This table covers 12 crystals of space group F-43m. Their density and mean nearest-neighbour distance were obtained from calculations with SevenNet-0 in SevenNet 0.13.0.

```
crystal     density (g/cm³)  mean nearest-neighbour distance (Å)
MgIn2N2F2              5.06                                 2.09
ZnIn4CdO8              6.53                                 2.16
AgAu2Bi               13.99                                 3.01
KBaZrNbO6              5.26                                 2.22
LaTiAlGeO6             5.63                                 2.06
AlNiAgRu               8.60                                 2.64
VMnAlCo                6.55                                 2.51
ScVMnOs                9.58                                 2.68
NbMnAlCo               7.25                                 2.59
MgIn4CdO8              6.16                                 2.16
SrCaZrHfO6             5.73                                 2.24
TaMnAlCo              10.01                                 2.59
```

Crystals with a larger mean nearest-neighbour distance generally have a higher density as well. One departure from the trend concerns SrCaZrHfO6 and ZnIn4CdO8. The mean nearest-neighbour distance is 2.24 Å for SrCaZrHfO6 and 2.16 Å for ZnIn4CdO8, while the density is 5.73 g/cm³ and 6.53 g/cm³ respectively, so the density of SrCaZrHfO6 is lower. The mean nearest-neighbour distance is largest for AgAu2Bi, with 3.01 Å, and smallest for LaTiAlGeO6, with 2.06 Å.